The table lists the Fermi velocity and formation energy of 10 crystals that contain silicon. I calculated all values with RPBE in VASP.

\begin{tabular}{lrrr}
\hline
crystal & structure & mean Fermi velocity (×10⁵ m/s) & formation energy (eV/atom) \\
\hline
SiC & WC type & 10.849 & 1.04 \\
WSiC2 & R3m & 3.319 & 0.26 \\
CoW2Si & F-43m & 3.673 & 0.13 \\
CoRe2Si & F-43m & 3.178 & 0.07 \\
GaAuSi & half-Heusler & 10.050 & 0.07 \\
TaSiC2 & R3m & 3.611 & 0.04 \\
RuSi2 & fluorite & 5.432 & -0.21 \\
SrSi2 & P6/mmm & 6.299 & -0.27 \\
TaSi2 & I4/mmm & 7.569 & -0.37 \\
CoSi2 & fluorite & 7.267 & -0.42 \\
\hline
\end{tabular}

Knowing the formation energy of a crystal in this set says little about its Fermi velocity. The highest Fermi velocity in the table belongs to SiC (10.849 ×10⁵ m/s), the lowest to CoRe2Si (3.178 ×10⁵ m/s).